### Crystals of two elements: calculated elastic constant C11 and Poisson's ratio

Here we gather the calculated elastic constant C11 and Poisson's ratio of 13 crystals of two elements. Every value was obtained with rVV10 using Quantum ESPRESSO.

| crystal | structure | C11 (GPa) | Poisson's ratio |
|---|---|---|---|
| CdS | zinc blende | 67.57 | 0.3732 |
| MgS | zinc blende | 71.64 | 0.3436 |
| LaIn | CsCl type | 61.81 | 0.3212 |
| GaP | P6_3/mmc | 181.98 | 0.3041 |
| AlRh | CsCl type | 275.67 | 0.2966 |
| GeS2 | P4_2/nmc | 134.71 | 0.2822 |
| LaMg | CsCl type | 49.36 | 0.2541 |
| InN | rock salt | 239.18 | 0.2468 |
| BP | P6_3/mmc | 393.50 | 0.2272 |
| BN | P-6m2 | 869.08 | 0.2209 |
| BN | R3m | 862.38 | 0.2195 |
| MgO | rock salt | 275.13 | 0.1902 |
| ScN | rock salt | 386.56 | 0.1900 |

BN (P-6m2) stands out with an elastic constant C11 of 869.08 GPa, the highest in the table, while the elastic constant C11 of LaMg, at 49.36 GPa, is the lowest. If we order the crystals by Poisson's ratio, we see that those with a higher Poisson's ratio mostly have a lower elastic constant C11, though not in every case. MgS and LaMg run against this tendency. MgS has the higher Poisson's ratio (0.3436 against 0.2541), while its elastic constant C11 of 71.64 GPa is higher than the 49.36 GPa of LaMg.